Table of ionisation energy, electron affinity and minimum direct gap for films with (100) faces

What follows is a table of ionisation energy, electron affinity and minimum direct gap for 6 films with (100) faces, computed with PBE in GPAW 26.7.0. For the crystal structures, a relaxation with another method, PBEsol, was done first.

```
crystal       crystal structure                    film  ionisation energy (eV)  electron affinity (eV)  minimum direct gap (eV)
ZrSiO4(100)               I-4m2                   7.4 Å                     5.8                     2.6                    3.499
GaAlP2(100)              Pmn2_1                   3.8 Å                     5.8                     3.6                    2.261
Hf2SO3(100)                   –  10 Å, S at the surface                     6.6                     5.0                    1.520
GaInSb2(100)             Pmn2_1                   8.9 Å                     4.8                     3.8                    1.197
CaPbH4(100)              Pmn2_1                   5.4 Å                     3.4                     2.5                    1.068
PbO2(100)                  Pbcn                   5.1 Å                     7.2                     6.7                    0.518
```

PbO2(100) has the highest ionisation energy in the table, at 7.2 eV. The lowest ionisation energy belongs to CaPbH4(100), at 3.4 eV. The electron affinity and the ionisation energy mostly move together in this table, with a larger electron affinity usually meaning a higher ionisation energy.

Compare GaInSb2(100) with ZrSiO4(100): the electron affinity is 3.8 eV for GaInSb2(100) and 2.6 eV for ZrSiO4(100), so GaInSb2(100) has the larger electron affinity. Even so, its ionisation energy of 4.8 eV is lower than the 5.8 eV of ZrSiO4(100). Among the 3 crystals that contain oxygen, the ionisation energy averages 6.5 eV, while the other crystals average 4.7 eV.